Calculated mean nearest-neighbour distance and formation energy of crystals that contain oxygen

Calculations with PBEsol in ABINIT 10.8.3 gave the mean nearest-neighbour distance and formation energy of 16 crystals that contain oxygen, which the table reports. The mean atomic mass is taken from the formula, not calculated.

| crystal | mean nearest-neighbour distance (Å) | formation energy (eV/atom) | mean atomic mass (u) |
|---|---|---|---|
| CO2 (P3_121) | 1.3910 | -0.865 | 14.7 |
| SrSO3 (P2_1/m) | 1.7497 | -2.284 | 33.5 |
| Si2GeSnO8 (P-1) | 1.8070 | -2.186 | 31.3 |
| Al2GaInO6 (Cm) | 1.8500 | -2.334 | 33.5 |
| LiGaO2 (Pna2_1) | 1.8777 | -2.073 | 27.2 |
| GaInCu2O4 (P-3m1) | 1.8950 | -1.204 | 47.0 |
| NbAlO4 (P-4m2) | 1.8999 | -2.724 | 30.6 |
| YAl2GaO6 (R3) | 1.9246 | -2.888 | 30.9 |
| NbGaO4 (P-4m2) | 1.9247 | -2.312 | 37.8 |
| Y4HfTi3O14 (R-3m) | 2.0206 | -3.491 | 41.0 |
| LuNbO4 (P-4m2) | 2.0604 | -3.031 | 55.3 |
| Ti6O (P-31m) | 2.0690 | -0.865 | 43.3 |
| HfGeO4 (R-3m) | 2.1019 | -2.287 | 52.5 |
| Y2Hf2O7 (Fd-3m) | 2.1073 | -3.635 | 58.8 |
| Ba2TiPbO6 (P4mm) | 2.1336 | -2.463 | 62.6 |
| LaLuO3 (P3m1) | 2.2628 | -3.476 | 72.4 |

LaLuO3 shows the largest mean nearest-neighbour distance in the table, 2.2628 Å. The smallest mean nearest-neighbour distance, 1.3910 Å, belongs to CO2. As a tendency, the crystals with the higher mean atomic masses also have the larger mean nearest-neighbour distances. Compared with NbAlO4, SrSO3 has a higher mean atomic mass (33.5 u against 30.6 u) but a mean nearest-neighbour distance that is smaller (1.7497 Å against 1.8999 Å). This pair runs against the tendency.